**Results for films that contain oxygen: surface energy and band gap**

Below are 11 films that contain oxygen. For each, the surface energy and band gap were calculated with PBEsol, using VASP.

```
crystal         crystal structure    film  surface energy (J/m²)  band gap (eV)
SiO2(0001)                 P3_121  12.7 Å                    2.4           3.73
SiGeO4(001)                    C2  12.7 Å                    1.3           3.04
LaY3O6(010)                    Cm   3.7 Å                    1.1           2.83
SrCaO4(100)                  I422   9.7 Å                    1.0           2.42
NbCuO3(11-20)                R-3c   5.1 Å                    0.8           1.65
SnO2(100)                  rutile   7.1 Å                    1.3           1.61
AlAgO2(11-20)                R-3m   7.2 Å                    1.4           1.46
CoAs2O6(10-11)              P-31m   6.1 Å                    0.9           0.33
Mg4ZnO5(100)                 C2/m  12.9 Å                    3.1           0.19
SbO2(001)                    C2/c   6.5 Å                    1.3           0.00
Mn2ZnO6(10-10)              P-31m  12.4 Å                    0.4           0.00
```

For these crystals, the band gap and the surface energy appear to be unrelated. At the top of the range lies Mg4ZnO5(100), with a surface energy of 3.1 J/m². At the bottom lies Mn2ZnO6(10-10), with 0.4 J/m².